## Table of densities of states near the Fermi level for crystals with the rutile structure

The table below gives the densities of states near the Fermi level of 11 crystals with the rutile structure, as calculated with PBEsol in FLEUR. The crystal structures had previously been relaxed with PBE, and these calculations were made on the relaxed structures. It should be understood that the mean atomic mass follows from the formula and is not a calculated result.

| crystal | DOS within 0.2 eV of the Fermi level (states/eV per atom) | mean atomic mass (u) |
|---|---|---|
| MoO2 | 0.45 | 43 |
| V2N | 0.90 | 39 |
| IrO2 | 0.50 | 75 |
| RuO2 | 0.58 | 44 |
| Zr2N | 0.50 | 65 |
| NbO2 | 0.52 | 42 |
| Hg2B | 0.35 | 137 |
| MgO2 | 1.63 | 19 |
| Ag2B | 0.37 | 76 |
| VO2 | 0.52 | 28 |
| Ti2N | 0.50 | 37 |

Taken as a whole, the table shows a lower mean atomic mass for crystals whose density of states near the Fermi level is higher. An exception is found in RuO2 and Ti2N. The density of states near the Fermi level of RuO2 is higher (0.58 states/eV per atom against 0.50 states/eV per atom), but its mean atomic mass, at 44 u, is higher than that of Ti2N, at 37 u. The values of density of states near the Fermi level lie between 0.35 states/eV per atom, found for Hg2B, and 1.63 states/eV per atom, found for MgO2.